Surface energy and mean nearest-neighbour distance of selected films that contain cobalt

The table lists the surface energy and mean nearest-neighbour distance of 15 films that contain cobalt, calculated with PBEsol in GPAW.

```
crystal          crystal structure    film  surface energy (J/m²)  mean nearest-neighbour distance (Å)
CoNiW2(110)                   Pmmm   8.6 Å                  2.991                               2.5309
Ti2Al3Co(110)                 P4mm   4.1 Å                  1.750                               2.5103
Al2CoRu(110)                P4/mmm   6.2 Å                  2.475                               2.4835
LiCoAs(001)                 P4/nmm  18.2 Å                  0.435                               2.4423
AlCo2Ir(010)                  Immm   6.1 Å                  2.195                               2.4314
TaCo3(111)              Cu3Au type   4.1 Å                  3.004                               2.4301
Al4Co(001)                    I4/m   7.5 Å                  1.144                               2.4199
Al3CoCu(11-20)                P3m1   8.1 Å                  1.776                               2.4011
Al2CoNi(001)                  P2_1  13.7 Å                  2.726                               2.3729
TiCoSiGe(100)               Pmn2_1   7.6 Å                  1.635                               2.3721
Co2AsI(11-20)                P-6m2   9.0 Å                  0.622                               2.3712
Al3CoNi2(10-10)              P-3m1   3.5 Å                  2.299                               2.3468
LuCoCuP2(100)                I-4m2   5.6 Å                  1.708                               2.3369
Co2SiGe(100)                  P2_1  13.4 Å                  1.771                               2.3208
Sc3CoC4(010)                  Immm   4.3 Å                  2.452                               1.7692
```

The extremes of surface energy are TaCo3(111) with 3.004 J/m² and LiCoAs(001) with 0.435 J/m². No consistent trend connects the mean nearest-neighbour distance with the surface energy in the table. The mean surface energy is 2.672 J/m² over the 3 crystals that contain nickel and 1.747 J/m² over the remainder. Compare Al2CoNi(001) and Co2AsI(11-20): the mean nearest-neighbour distance is 2.3729 Å and 2.3712 Å, practically the same, but the surface energy is 2.726 J/m² and 0.622 J/m².